**Table of band gap and volume per atom for crystals that contain selenium**

In this exercise we work with 9 crystals that contain selenium, whose band gap and volume per atom were computed at the PBE level in the unnamed plane-wave code.

| crystal | structure | band gap (eV) | volume per atom (Å³) |
|---|---|---|---|
| Mg4Se3O | R3m | 1.42 | 23.0 |
| ZrTiSe4 | P4/nbm | 0.00 | 23.2 |
| Zn4SeS3 | Amm2 | 1.61 | 21.0 |
| Mn2Hg2SeS3 | R3m | 0.00 | 25.2 |
| ScSb3Te2Se | R3m | 0.00 | 29.4 |
| ZnPbSe2 | P3m1 | 0.75 | 30.8 |
| ZnSe | rock salt | 0.00 | 19.3 |
| ZnCdSe2 | Pmn2_1 | 0.70 | 26.5 |
| Ba2H3Se6N | P-62m | 0.23 | 25.1 |

Comparing volume per atom with band gap row by row, no consistent pattern appears.